The table below lists 10 crystals of space group P-3m1 together with their transverse speed of sound, maximum zone-centre phonon frequency without LO shift and elastic constant C33, all of which were calculated with PET-OMat-S in UPET.

```
crystal   transverse speed of sound (km/s)  max. phonon at Γ, no LO shift (cm⁻¹)  C33 (GPa)
ZrAlN2                                 5.1                                   628      665.0
TiAl2Ru3                               3.4                                   317      328.4
Hf2VO6                                 3.6                                   599      327.4
ZrCr2N3                                4.4                                   566      279.5
Al6Ni2Ru                               2.8                                   307      162.4
NbMnSb2                                2.6                                   214      144.1
VCrBi2                                 1.8                                   215       95.5
GeSn2S3                                2.4                                   226       81.0
Cr5NiTe6                               1.9                                   197       62.5
InAuSn2                                0.9                                   127       28.0
```

Crystals with a higher maximum zone-centre phonon frequency without LO shift tend to have a higher transverse speed of sound as well, although this is a tendency rather than a strict rule. Hf2VO6 and ZrCr2N3 run against this tendency. Hf2VO6 has the higher maximum zone-centre phonon frequency without LO shift (599 cm⁻¹ against 566 cm⁻¹), while its transverse speed of sound of 3.6 km/s is lower than the 4.4 km/s of ZrCr2N3. The maximum zone-centre phonon frequency without LO shift ranges from 127 cm⁻¹ for InAuSn2 up to 628 cm⁻¹ for ZrAlN2, so these two crystals mark the lowest and the highest maximum zone-centre phonon frequency without LO shift in the table.